Using MACE 0.3.16 with MACE-MPA-0, I obtained minimum optical phonon frequency, maximum zone-centre phonon frequency without LO shift and volume per atom for 16 crystals of space group R-3m. These are listed in the table. I did not calculate the mean atomic mass. It is taken from the formula of each crystal.

<table>
<tr><th>crystal</th><th>min. optical phonon at Γ (cm⁻¹)</th><th>max. phonon at Γ, no LO shift (cm⁻¹)</th><th>mean atomic mass (u)</th><th>volume per atom (Å³)</th></tr>
<tr><td>MnCu6O8</td><td>−136</td><td>509.1</td><td>38</td><td>10.1</td></tr>
<tr><td>VPbO2</td><td>−30</td><td>403.7</td><td>73</td><td>15.0</td></tr>
<tr><td>BaGeF6</td><td>27</td><td>583.9</td><td>40</td><td>14.6</td></tr>
<tr><td>Zr2Ta3N5</td><td>30</td><td>491.9</td><td>80</td><td>11.4</td></tr>
<tr><td>Ti4FeCuIr2</td><td>36</td><td>260.8</td><td>87</td><td>14.6</td></tr>
<tr><td>Zn4CdNiAu2</td><td>39</td><td>174.6</td><td>103</td><td>15.6</td></tr>
<tr><td>LaSm</td><td>45</td><td>68.4</td><td>145</td><td>35.4</td></tr>
<tr><td>AlInCu2O4</td><td>50</td><td>709.4</td><td>42</td><td>12.3</td></tr>
<tr><td>Al2Cu3Ru3</td><td>51</td><td>291.4</td><td>68</td><td>13.6</td></tr>
<tr><td>Y3GaN4</td><td>63</td><td>545.0</td><td>49</td><td>13.5</td></tr>
<tr><td>KBiTe2</td><td>64</td><td>136.1</td><td>126</td><td>37.8</td></tr>
<tr><td>AgPt</td><td>67</td><td>165.3</td><td>151</td><td>16.4</td></tr>
<tr><td>Zr4Ti2NbN7</td><td>74</td><td>498.2</td><td>47</td><td>11.3</td></tr>
<tr><td>SrMgTe2</td><td>74</td><td>208.0</td><td>92</td><td>31.7</td></tr>
<tr><td>Nb2BO</td><td>129</td><td>506.8</td><td>53</td><td>11.8</td></tr>
<tr><td>CaCN2</td><td>232</td><td>2049.6</td><td>20</td><td>15.1</td></tr>
</table>

As a rule, the volume per atom is larger where the mean atomic mass is higher, though not in every case. This does not hold for Zr2Ta3N5 and CaCN2. Although Zr2Ta3N5 has the higher mean atomic mass (80 u against 20 u), its volume per atom of 11.4 Å³ is smaller than that of CaCN2, 15.1 Å³. In the phonon table, I list imaginary frequencies as negative numbers. Wherever one appears, the structure is not stable in this form.